### Crystals that contain chromium: maximum atomic spin moments

This page collects calculated maximum atomic spin moments for 12 crystals that contain chromium. The calculations used r2SCAN+rVV10 in the unnamed code. Before these calculations, all structures had been relaxed with r2SCAN. Mean atomic masses were not calculated. They were taken from the formulas.

```
crystal           max. spin moment of an atom (μB)  mean atomic mass (u)
NaCrS2 (R-3m)                                 2.82                  34.8
Cr2GeO4F2 (Pnma)                              2.39                  31.0
Ti3CrCN3 (Cm)                                 2.07                  31.2
CrIn2TeO8 (Cmmm)                              1.83                  44.8
TaCrO4 (I4_1md)                               2.42                  49.5
Na3CrI6 (P-31c)                               3.12                  88.2
LiCr3O8 (Pnnm)                                2.30                  24.2
Na3CrF6 (P-31c)                               2.39                  23.5
Ca2Cr2O5 (Pbam)                               2.29                  29.3
NaCrSe2 (R-3m)                                2.97                  58.2
Na3CrBr6 (P-31c)                              2.87                  60.0
Na3CrCl6 (P-31c)                              2.72                  33.4
```

The maximum atomic spin moment ranges from 1.83 μB for CrIn2TeO8 to 3.12 μB for Na3CrI6. Crystals with a larger maximum atomic spin moment mostly have a higher mean atomic mass as well. Na3CrF6 and CrIn2TeO8 go against this tendency. Na3CrF6 has the larger maximum atomic spin moment (2.39 μB against 1.83 μB), but its mean atomic mass is lower (23.5 u against 44.8 u). TaCrO4 and Na3CrF6 have nearly the same maximum atomic spin moment, 2.42 μB and 2.39 μB. Their mean atomic mass differs clearly: 49.5 u against 23.5 u. The 6 crystals that contain sodium have a mean maximum atomic spin moment of 2.81 μB. The others average 2.22 μB. One element moves down its group in Na3CrF6 2.39 μB, Na3CrCl6 2.72 μB, Na3CrBr6 2.87 μB, Na3CrI6 3.12 μB. Each step raises the maximum atomic spin moment.